Ran 9 single layers in VASP 6.6.1 with r2SCAN. The table lists the resulting electron affinity and minimum direct gap. Crystal structures: relaxed with PBEsol first. The values here were calculated on those.

```
crystal    electron affinity (eV)  minimum direct gap (eV)
GeSnSe4                      5.52                    0.660
Hf4SnSe10                    5.32                    1.023
ScSbSe3                      4.93                    1.069
WMoTe4                       3.61                    1.287
Sc2ZnSe4                     4.24                    1.432
InTe                         3.68                    2.138
MgSc2Se4                     4.11                    2.199
GaSe                         3.41                    2.468
AlClO                        1.42                    7.065
```

- As minimum direct gap goes up, electron affinity mostly goes down. A few rows do not fit.
- Not all pairs follow. For MgSc2Se4, minimum direct gap is 2.199 eV and electron affinity is 4.11 eV. For WMoTe4, minimum direct gap is 1.287 eV and electron affinity is 3.61 eV. So the larger minimum direct gap comes with the larger electron affinity here.
- Mean minimum direct gap for the 6 crystals that contain selenium: 1.475 eV. For the rest: 3.497 eV.
- Largest value of minimum direct gap is for AlClO (7.065 eV). Smallest is for GeSnSe4 (0.660 eV).